## Table of longitudinal speed of sound, elastic constant C44 and mean nearest-neighbour distance for crystals of space group P6/mmm

Values of longitudinal speed of sound, elastic constant C44 and mean nearest-neighbour distance are given for 11 crystals of space group P6/mmm. They were obtained from PBEsol calculations run in the unnamed code.

| crystal | longitudinal speed of sound (km/s) | C44 (GPa) | mean nearest-neighbour distance (Å) |
|---|---|---|---|
| ThZn2 | 3.8 | 42.5 | 2.78 |
| Cu3W4 | 4.7 | 58.6 | 2.48 |
| GaIr3Ge2 | 4.9 | 78.7 | 2.55 |
| GaRh3Ge2 | 5.6 | 75.9 | 2.52 |
| Nb4Cu3 | 5.7 | 71.2 | 2.55 |
| ThRu3B2 | 5.8 | 92.8 | 2.34 |
| LaRu3B2 | 6.2 | 102.8 | 2.33 |
| Ti | 6.5 | 56.3 | 2.67 |
| YC2 | 7.5 | 193.6 | 1.99 |
| Ti4Al3 | 7.9 | 90.4 | 2.56 |
| ScNbB4 | 10.4 | 254.9 | 2.01 |

A larger mean nearest-neighbour distance mostly goes with a lower elastic constant C44 in these crystals. A deviation: Ti4Al3 has mean nearest-neighbour distance 2.56 Å and elastic constant C44 90.4 GPa, while Cu3W4 has mean nearest-neighbour distance 2.48 Å and elastic constant C44 58.6 GPa. Although the mean nearest-neighbour distance of Ti4Al3 is larger, its elastic constant C44 is higher. The mean nearest-neighbour distance ranges from 1.99 Å for YC2 to 2.78 Å for ThZn2.